# Crystals of space group R3m that contain nitrogen: mean nearest-neighbour distance and minimum optical phonon frequency

The table covers 7 crystals of space group R3m that contain nitrogen. Its columns give the mean nearest-neighbour distance and minimum optical phonon frequency, as calculated with PET-OMat-S in UPET.

| crystal | mean nearest-neighbour distance (Å) | min. optical phonon at Γ (cm⁻¹) |
|---|---|---|
| YAlN2 | 2.00 | 149.2 |
| Al5Ga2N7 | 1.91 | 82.6 |
| Al4InP4N | 2.26 | 48.2 |
| Al4InAs4N | 2.33 | 23.8 |
| Ge3N2 | 2.12 | −78.2 |
| GaIn6As6N | 2.55 | −99.4 |
| Al4InSb4N | 2.49 | −173.7 |

The mean nearest-neighbour distance ranges from 1.91 Å for Al5Ga2N7 to 2.55 Å for GaIn6As6N. Most crystals with a higher minimum optical phonon frequency show a smaller mean nearest-neighbour distance. The tendency does not hold for YAlN2 and Al5Ga2N7. The minimum optical phonon frequency of YAlN2 is higher: 149.2 cm⁻¹ against 82.6 cm⁻¹. But its mean nearest-neighbour distance is larger: 2.00 Å against 1.91 Å. The table lists imaginary phonon frequencies as negative numbers. A structure with such a frequency is not stable in the form shown.